This table collects calculated density, density of states near the Fermi level and volume per atom for 10 crystals of space group R-3m that contain antimony, obtained with PBEsol in VASP. Unlike the other columns, the mean atomic mass is not calculated but taken from the formula.

| crystal | density (g/cm³) | DOS within 0.2 eV of the Fermi level (states/eV per atom) | mean atomic mass (u) | volume per atom (Å³) |
|---|---|---|---|---|
| NaAg4Sb2 | 7.57 | 0.28 | 99.71 | 21.9 |
| GaIn4Sb4As | 7.07 | 0.58 | 109.10 | 25.6 |
| GdYSb2 | 7.00 | 0.16 | 122.42 | 29.0 |
| GeSb2Te4 | 6.79 | 0.33 | 118.08 | 28.9 |
| In2SbP | 6.66 | 0.47 | 95.59 | 23.8 |
| SnSb2Te2Se2 | 6.63 | 0.22 | 110.77 | 27.7 |
| Fe2SbBr | 6.47 | 1.40 | 78.34 | 20.1 |
| Ga2SbP | 6.16 | 0.43 | 73.05 | 19.7 |
| Mg4TlSb | 4.54 | 0.23 | 70.56 | 25.8 |
| Al2SbP | 4.44 | 0.37 | 51.67 | 19.3 |

In general, the density is higher where the mean atomic mass is higher. An exception appears when GeSb2Te4 is compared with NaAg4Sb2. With a mean atomic mass of 118.08 u against 99.71 u, GeSb2Te4 has the higher mean atomic mass, while its density (6.79 g/cm³) is lower than that of NaAg4Sb2 (7.57 g/cm³).

One might expect GeSb2Te4 to be denser, because its atoms are heavier. They also take up more room, however. The volume per atom is 28.9 Å³ for GeSb2Te4 and 21.9 Å³ for NaAg4Sb2. With density given by mass over volume per atom, this makes GeSb2Te4 the less dense of the two. Among these crystals, the density is highest for NaAg4Sb2 (7.57 g/cm³) and lowest for Al2SbP (4.44 g/cm³).